Crystals that contain titanium: density and volume per atom

Calculations with PBE in the unnamed plane-wave code gave the density and volume per atom of the 11 crystals that contain titanium in this table. The formula alone fixes the mean atomic mass, so it is not a result of the calculations.

\begin{tabular}{lrrrr}
\hline
crystal & structure & density (g/cm³) & mean atomic mass (u) & volume per atom (Å³) \\
\hline
Ca3Ti & P4/mmm & 2.10 & 42.0 & 33.29 \\
TiTa5N6 & P4/mmm & 13.52 & 86.4 & 10.61 \\
TiAsS3 & cubic perovskite & 3.54 & 43.8 & 20.54 \\
Ti2Be & I4/mmm & 4.02 & 34.9 & 14.43 \\
Ti3H2 & P-6m2 & 3.79 & 29.1 & 12.76 \\
SrTiO3 & Amm2 & 5.00 & 36.7 & 12.20 \\
TiBe14Al5 & P1 & 2.35 & 15.4 & 10.92 \\
TiMo3Si8 & P4/mmm & 5.65 & 46.7 & 13.72 \\
TiSi2 & Pmmm & 3.36 & 34.7 & 17.13 \\
Ti3PtGe & P6/mmm & 6.27 & 82.3 & 21.79 \\
ZrTi2B3 & P-3m1 & 4.79 & 36.6 & 12.66 \\
\hline
\end{tabular}

Crystals with a higher mean atomic mass mostly have a higher density. Ca3Ti breaks this tendency: its mean atomic mass is higher than that of Ti3H2 (42.0 u against 29.1 u), yet its density is lower (2.10 g/cm³ against 3.79 g/cm³). Compare the volumes per atom: 33.29 Å³ for Ca3Ti, 12.76 Å³ for Ti3H2. The extra room taken by each atom explains why Ca3Ti is less dense despite its heavier atoms.